## Calculated maximum gap near the Fermi level, change in volume per atom and distance to the site's neighbours of indium-doped crystals

We look at 10 indium-doped crystals in this table. The columns hold the maximum gap near the Fermi level, change in volume per atom and distance to the site's neighbours. Every value was calculated with VASP 6.6.1 using PBEsol.

| crystal | crystal structure | defect | max. gap near the Fermi level (eV) | change in volume (%) | mean distance to neighbours (Å) |
|---|---|---|---|---|---|
| Si3GeO8 | Pmmm | In-doped, cell of 48 atoms | 3.482 | 3.7 | 2.054 |
| TiO2 | Pnnm | In-doped, −1.2% biaxial strain in the (100) plane, cell of 24 atoms | 1.998 | 2.2 | 2.110 |
| GeSnO4 | I-4m2 | In-doped, cell of 30 atoms | 1.226 | 0.8 | 2.124 |
| Ba2TiPbO6 | Fm-3m | In-doped, cell of 40 atoms | 1.494 | -0.2 | 2.174 |
| MgZnSn2O6 | R3 | In-doped, cell of 40 atoms | 1.854 | 0.1 | 2.181 |
| MgZnO2 | C2/m | In-doped, cell of 36 atoms | 1.825 | 3.4 | 2.197 |
| Zn2Sn3O8 | P6_3mc | In-doped, cell of 26 atoms | 1.097 | 4.2 | 2.206 |
| Ga7As3P4 | R3 | In-doped, cell of 28 atoms | 1.073 | 1.7 | 2.547 |
| Zn2SeS | P3m1 | In-doped, cell of 36 atoms | 1.267 | 2.4 | 2.622 |
| ZnTe | zinc blende | In-doped, cell of 32 atoms | 0.990 | 2.5 | 2.891 |

For In-doped Zn2Sn3O8 the change in volume per atom is 4.2 %. No crystal in the table goes above that. For In-doped Ba2TiPbO6 it is -0.2 %, and none goes below. Now compare distance to the site's neighbours and change in volume per atom. In this table there is no clear relation between them. Look at one pair: In-doped MgZnSn2O6 and In-doped MgZnO2. The distance to the site's neighbours hardly differs (2.181 Å, 2.197 Å). The change in volume per atom differs a good deal (0.1 %, 3.4 %).